The band gap and effective hole mass shown below were not measured but calculated, with LDA in GPAW, for 6 crystals that contain phosphorus. For these calculations we started from crystal structures that had been relaxed with PBEsol. The mean atomic mass is listed only for comparison, since it can be found from the formula without any calculation.

| crystal | structure | band gap (eV) | mean atomic mass (u) | hole mass (mₑ) |
|---|---|---|---|---|
| Ga4InP5 | I-4 | 1.4 | 54.9 | 0.186 |
| B4AsP3 | I-42m | 1.2 | 26.4 | 0.276 |
| PbPTe3 | P2_1/c | 0.4 | 124.2 | 0.368 |
| PtP2 | Pa-3 | 1.1 | 85.7 | 0.221 |
| Al2InAsP2 | P3m1 | 1.3 | 50.9 | 0.236 |
| AlGa2InAsP3 | Pm | 1.0 | 56.1 | 0.174 |

There is a clear inverse trend between the band gap and the mean atomic mass. On the whole, the crystals with a larger band gap show a lower mean atomic mass. We should not expect the rule to hold for every pair. For Ga4InP5 and B4AsP3, the band gap values are 1.4 eV and 1.2 eV, so Ga4InP5 has the larger one, but the mean atomic mass values are 54.9 u and 26.4 u, and the mean atomic mass of Ga4InP5 is higher.

Of all the crystals listed, Ga4InP5 has the largest band gap (1.4 eV) and PbPTe3 the smallest (0.4 eV). The mean band gap is 1.2 eV for the 3 crystals that contain indium and 0.9 eV for the crystals that remain.